## Calculated distance to the site's neighbours and change in volume per atom of antimony-doped crystals that contain sulfur

We computed the distance to the site's neighbours and change in volume per atom of 8 antimony-doped crystals that contain sulfur at the PBE+D3(BJ) level in VASP, and the table gathers the values.

```
crystal     crystal structure                                                              defect  mean distance to neighbours (Å)  change in volume (%)
ZnPbSeS                  P3m1                                          Sb-doped, cell of 32 atoms                           2.6934                 −1.19
Sn2TeSe2S                P3m1  Sb-doped, −1% biaxial strain in the (0001) plane, cell of 24 atoms                           3.0192                 −0.14
ZrHf2SeS5                P3m1                                          Sb-doped, cell of 36 atoms                           2.9446                  0.12
TiSn3Se5S3               P3m1                                          Sb-doped, cell of 36 atoms                           2.6920                  0.30
W3MoSe7S                 P3m1                                          Sb-doped, cell of 48 atoms                           2.7598                  0.50
Ga3InSe2S2               P3m1                                          Sb-doped, cell of 32 atoms                           2.6193                  0.61
GaInSeS                   R3m                                          Sb-doped, cell of 28 atoms                           2.6213                  0.73
Ga4Se3S                  P3m1                                          Sb-doped, cell of 32 atoms                           2.6116                  0.98
```

Looking at the change in volume per atom, the largest value belongs to Sb-doped Ga4Se3S (0.98 %) and the smallest to Sb-doped ZnPbSeS (−1.19 %). Broadly, where the distance to the site's neighbours is larger, the change in volume per atom is smaller. One departure concerns Sb-doped ZrHf2SeS5 and Sb-doped ZnPbSeS. With 2.9446 Å, Sb-doped ZrHf2SeS5 has a larger distance to the site's neighbours than Sb-doped ZnPbSeS with 2.6934 Å, but its change in volume per atom is larger: 0.12 % compared with −1.19 %. Of the crystals listed, 3 contain gallium. Their change in volume per atom averages 0.77 %, against −0.08 % for the remaining ones. With a nearly equal distance to the site's neighbours (2.6934 Å versus 2.6920 Å), Sb-doped ZnPbSeS and Sb-doped TiSn3Se5S3 still have a markedly different change in volume per atom, −1.19 % versus 0.30 %.